We calculated maximum gap near the Fermi level and maximum shift of a host atom for 8 point defects in crystals that contain niobium. The method was r2SCAN and the program was the unnamed code. The results are collected in the table below.

```
crystal,crystal structure,defect,max. gap near the Fermi level (eV),max. shift of a host atom (Å)
Cs3NbO8,I-42m,"Cs vacancy (12-fold site), cell of 47 atoms",3.199,0.22
Ta3NbN4O4,Cm,"Ta interstitial, cell of 37 atoms",0.991,0.43
Lu4NbAlO10,Cc,"O vacancy (site 5 of 10), cell of 31 atoms",2.078,0.92
TaNbAl2O8,Pnc2,"Ta vacancy, cell of 47 atoms",1.685,0.33
K2TaNbO6,P4/mmm,"O vacancy (next to 2 Nb), cell of 29 atoms",2.302,0.18
K3Ta2NbO9,P4/mmm,"O vacancy (site 1 of 4), cell of 29 atoms",1.964,0.10
K3NbO8,I-42m,"O vacancy (5-fold site), cell of 23 atoms",3.227,0.61
Y2TaNbO8,C2,"Nb-on-Y antisite (site 1 of 2), cell of 24 atoms",2.811,0.08
```

The maximum shift of a host atom and the maximum gap near the Fermi level show no clear relation in this table. It helps to look at a subset. Among the crystals, 5 contain tantalum. Their mean maximum gap near the Fermi level is 1.951 eV, against 2.835 eV for the remaining ones. The O vacancy in K3NbO8 has the largest maximum gap near the Fermi level in the table, 3.227 eV. At the other end, the Ta interstitial in Ta3NbN4O4 has the smallest maximum gap near the Fermi level, 0.991 eV.